**Computed volume per atom, formation energy and density in crystals of space group Imm2 that contain phosphorus**

For 10 crystals of space group Imm2 that contain phosphorus, we collect here the volume per atom, formation energy and density as obtained from MACE-MPA-0 calculations carried out in MACE 0.3.16.

```
crystal,volume per atom (Å³),formation energy (eV/atom),density (g/cm³)
Al3In2P5,22.9,-0.453,3.38
Al3SbP2,23.3,-0.441,3.15
Ga3SbP2,23.5,-0.320,4.63
In3SbP2,29.3,-0.177,5.00
Al3Sb2P,26.2,-0.277,3.75
B3SbP2,13.8,-0.025,4.34
Ga3P2N,17.5,-0.318,4.52
HfVP2,15.6,-0.918,7.76
AlIn2Sb2P,30.1,-0.171,4.88
Ga5Sb4P,27.7,-0.190,5.19
```

There is no evident connection here between the density and the volume per atom. The density of a crystal is the mean atomic mass divided by the volume per atom. With the mass in u and the volume in Å³, multiplying by 1.6605 gives the density in g/cm³. If we separate the 4 crystals that contain aluminium from the rest, their mean density is 3.79 g/cm³, against 5.24 g/cm³ for the others.